For 18 point defects in crystals that contain phosphorus we calculated the distance to the site's neighbours, maximum gap near the Fermi level and change in volume per atom with PBEsol in the unnamed plane-wave code, and the table collects those values.

```
crystal,crystal structure,defect,mean distance to neighbours (Å),max. gap near the Fermi level (eV),change in volume (%)
CsPH2O4,P2_1,25% Sn,1.9556,3.6,8.4
Al4AsP3,Amm2,"C-doped, cell of 48 atoms",1.9968,1.2,-2.3
AlGa2P3,P3m1,"Zn-doped, cell of 36 atoms",2.3425,1.2,-0.3
RuP4,P-1,"Tc-doped, cell of 30 atoms",2.3504,1.1,0.3
ZnGeP2,I-42d,"Ga-doped, cell of 40 atoms",2.3639,1.1,0.3
AlInP2,P3m1,"Ga-doped, cell of 36 atoms",2.4015,1.3,0.0
CdP2,Pna2_1,25% Au,2.4248,1.0,-3.6
AlGa2In2P5,Cm,"As-doped, cell of 30 atoms",2.4571,1.3,0.8
ZnSiP2,I-42d,"Hg-doped, cell of 40 atoms",2.4884,1.2,1.1
CuP2,P2_1/c,"Ag-doped, cell of 24 atoms",2.4920,0.7,2.2
GaAlP2,I-42d,"In-doped, cell of 32 atoms",2.5022,1.4,1.3
Ga3In4AsP6,Cm,"Ge-doped, cell of 28 atoms",2.5131,0.6,0.8
Cu2AgPS4,Pmn2_1,"Sb-doped, cell of 32 atoms",2.5311,0.5,2.7
Al5In3P8,Cm,"Sb-doped, cell of 32 atoms",2.6143,1.2,2.3
Li3P,P6_3/mmc,"Zn-doped, +2% biaxial strain in the (0001) plane, cell of 72 atoms",2.6736,0.5,-0.1
AlIn3P4,P-42m,"Pb-doped, −2.4% biaxial strain in the (001) plane, cell of 32 atoms",2.6740,0.6,2.0
GaP,zinc blende,"Br-doped, cell of 32 atoms",2.7363,1.0,2.2
SrCd2AsP,P4mm,"Ga-doped, cell of 30 atoms",2.8651,0.3,-0.5
```

- Now compare maximum gap near the Fermi level with distance to the site's neighbours: crystals with a larger maximum gap near the Fermi level mostly have a smaller distance to the site's neighbours.
- Against the trend, In-doped GaAlP2 has a larger maximum gap near the Fermi level than Tc-doped RuP4, 1.4 eV against 1.1 eV, and a distance to the site's neighbours that is larger, 2.5022 Å against 2.3504 Å.
- For distance to the site's neighbours, the two ends are Ga-doped SrCd2AsP at 2.8651 Å and CsPH2O4 with 25% Sn at 1.9556 Å.